Calculated density, formation energy and volume per atom of crystals that contain cobalt

We calculated the density, formation energy and volume per atom of 11 crystals that contain cobalt with PET-OMat-S. The runs were done in UPET 0.3.1. The table shows the results. The mean atomic mass is not a calculated result. It follows from the formula.

```json
[
  {"crystal": "Ta7Co6", "structure": "R-3m", "density (g/cm³)": 14.42, "formation energy (eV/atom)": -0.26, "volume per atom (Å³)": 14.350, "mean atomic mass (u)": 125},
  {"crystal": "Hf3Co3Si2Ge", "structure": "P-6", "density (g/cm³)": 10.55, "formation energy (eV/atom)": -0.74, "volume per atom (Å³)": 14.706, "mean atomic mass (u)": 93},
  {"crystal": "CoNi2Pt", "structure": "C2/m", "density (g/cm³)": 12.66, "formation energy (eV/atom)": -0.04, "volume per atom (Å³)": 12.176, "mean atomic mass (u)": 93},
  {"crystal": "Hf2CoNi2PtSi4", "structure": "Cm", "density (g/cm³)": 9.90, "formation energy (eV/atom)": -0.75, "volume per atom (Å³)": 14.106, "mean atomic mass (u)": 84},
  {"crystal": "FeCo5NiPt", "structure": "Immm", "density (g/cm³)": 10.73, "formation energy (eV/atom)": -0.03, "volume per atom (Å³)": 11.685, "mean atomic mass (u)": 76},
  {"crystal": "Co3Pd", "structure": "Cu3Au type", "density (g/cm³)": 9.70, "formation energy (eV/atom)": 0.06, "volume per atom (Å³)": 12.118, "mean atomic mass (u)": 71},
  {"crystal": "Co3Rh", "structure": "Cmmm", "density (g/cm³)": 9.75, "formation energy (eV/atom)": 0.06, "volume per atom (Å³)": 11.909, "mean atomic mass (u)": 70},
  {"crystal": "Co2NiRu", "structure": "Cm", "density (g/cm³)": 9.92, "formation energy (eV/atom)": 0.13, "volume per atom (Å³)": 11.620, "mean atomic mass (u)": 69},
  {"crystal": "MnCo2CuGe2", "structure": "P-3m1", "density (g/cm³)": 8.48, "formation energy (eV/atom)": -0.12, "volume per atom (Å³)": 12.449, "mean atomic mass (u)": 64},
  {"crystal": "Co2Ni2Cu", "structure": "R-3m", "density (g/cm³)": 9.02, "formation energy (eV/atom)": 0.05, "volume per atom (Å³)": 11.005, "mean atomic mass (u)": 60},
  {"crystal": "MnCo", "structure": "CsCl type", "density (g/cm³)": 8.16, "formation energy (eV/atom)": -0.06, "volume per atom (Å³)": 11.582, "mean atomic mass (u)": 57}
]
```

The largest value of the volume per atom is 14.706 Å³, for Hf3Co3Si2Ge. The smallest is 11.005 Å³, for Co2Ni2Cu. The volume per atom and the mean atomic mass tend to rise together. A larger volume per atom mostly goes with a higher mean atomic mass. MnCo2CuGe2 is an exception. Its volume per atom is larger than that of FeCo5NiPt (12.449 Å³ against 11.685 Å³). But its mean atomic mass is lower: 64 u against 76 u.